# Crystals that contain tin: effective electron mass and band gap

Here are 10 crystals that contain tin. For each I give the effective electron mass and band gap as I calculated them at the PBEsol level with VASP.

| crystal | electron mass (mₑ) | band gap (eV) |
|---|---|---|
| CsKSnCl6 (F-43m) | 0.494 | 2.494 |
| Ca2HfSnO6 (P4mm) | 0.423 | 3.275 |
| SiGe2SnO8 (P3m1) | 0.400 | 2.721 |
| RbSn2Sb3O12 (R-3) | 0.380 | 1.705 |
| Cs4Sn3PbF12 (Im-3m) | 0.347 | 1.544 |
| Mg2SnO4 (P-3m1) | 0.311 | 2.027 |
| SiGeSn2N4 (Cm) | 0.288 | 0.635 |
| SiSn3Se4S4 (P1) | 0.281 | 1.553 |
| TiSn5N8 (F-43m) | 0.163 | 1.083 |
| Tl2SnPbI6 (P4/mmm) | 0.088 | 0.443 |

As far as I can see, effective electron mass and band gap tend to rise together here. I'd point out CsKSnCl6 and Ca2HfSnO6 as a counterexample. CsKSnCl6 has an effective electron mass of 0.494 mₑ and Ca2HfSnO6 one of 0.423 mₑ, while their band gaps are 2.494 eV and 3.275 eV, so the band gap of CsKSnCl6 is smaller. I get the largest effective electron mass for CsKSnCl6 (0.494 mₑ) and the smallest effective electron mass for Tl2SnPbI6 (0.088 mₑ). Calculations of this kind do not tell us whether all of these crystals can actually be made, and some of them exist only on paper.